The numbers in this table are calculated, not measured: volumes per atom for 16 crystals of space group I4mm, from PBE+D3(BJ) runs in VASP 6.6.1. The column for mean atomic mass is just taken from the formula, no calculation involved.

```
crystal	volume per atom (Å³)	mean atomic mass (u)
In2CuBi2	24.67	142.23
PdPbBi	23.99	174.20
HgPtSb3	22.95	152.19
CdPtSb3	22.81	134.55
InAgSn	22.55	113.80
ZnPtSb3	21.31	125.15
MgSnS2	21.05	51.78
Sn3PbO4	18.16	78.42
MgSn7O8	17.43	61.45
LiYZn6P5	17.28	49.46
CuSn7O8	17.04	63.91
Ca3TaBiO7	16.16	51.85
ZnCuSn2O4	16.16	53.79
Ca3TaAsO7	13.67	40.67
Ca3TaPO7	13.26	37.01
ZrGePb2O6	12.84	67.42
```

- On the whole, crystals with a larger volume per atom also have a higher mean atomic mass, though not every pair follows this.
- Not every pair follows it. For LiYZn6P5 the volume per atom is 17.28 Å³ and for ZrGePb2O6 it is 12.84 Å³, but the mean atomic mass of LiYZn6P5 (49.46 u) is lower than that of ZrGePb2O6 (67.42 u).
- MgSnS2 and CuSn7O8 are another exception: MgSnS2 has the larger volume per atom (21.05 Å³ against 17.04 Å³), yet its mean atomic mass is lower than that of CuSn7O8 (51.78 u against 63.91 u).
- Splitting the table: the 8 crystals that contain oxygen average 15.59 Å³ in volume per atom, the rest 22.08 Å³.
- In2CuBi2 comes out with the largest volume per atom, 24.67 Å³. The smallest volume per atom belongs to ZrGePb2O6, at 12.84 Å³.